We calculated elastic constant C12, band gap, volume per atom and elastic constant C33 for 14 crystals that contain strontium. The method was PBEsol and the program was VASP 6.6.1. The results are collected in the table below.

```
crystal	C12 (GPa)	band gap (eV)	volume per atom (Å³)	C33 (GPa)
SrZrO3 (P4/mbm)	91.5	3.229	13.8	362.4
SrCaTi2O6 (P4/mmm)	104.9	1.831	11.6	357.0
SrCa2As2 (P-3m1)	32.5	1.429	29.8	44.2
Sr2Mg3As2O2 (I4/mmm)	51.9	1.189	18.5	97.2
SrAs2C (R-3m)	23.8	0.628	33.1	41.7
CsSr2AsCl2 (P-6m2)	21.6	0.475	33.2	51.6
SrZrO2 (R3m)	94.5	0.281	18.7	100.0
SrZrN2 (R-3m)	82.8	0.164	14.3	344.6
SrSn2 (P6/mmm)	59.0	0.000	31.9	33.4
SrCu2Si2 (I4/mmm)	31.7	0.000	16.9	168.2
SrRh2Ge2 (I4/mmm)	82.0	0.000	18.6	122.4
SrPd2P2 (I4/mmm)	66.2	0.000	17.2	203.2
Sr2NbSnO6 (P4/mmm)	33.9	0.000	13.4	276.9
NaSr2SiI (P4mm)	9.5	0.000	42.0	25.7
```

Of all the crystals here, SrCaTi2O6 has the highest elastic constant C12, with 104.9 GPa. The lowest elastic constant C12 is found for NaSr2SiI, with 9.5 GPa. Sorting the rows by elastic constant C12 reveals a pattern. Crystals whose elastic constant C12 is higher tend to have an elastic constant C33 that is higher, though not in every case. Not every pair fits. Compare SrZrO2 (elastic constant C12 94.5 GPa, elastic constant C33 100.0 GPa) with Sr2NbSnO6 (elastic constant C12 33.9 GPa, elastic constant C33 276.9 GPa). The elastic constant C12 is higher for SrZrO2, and yet the elastic constant C33 is lower.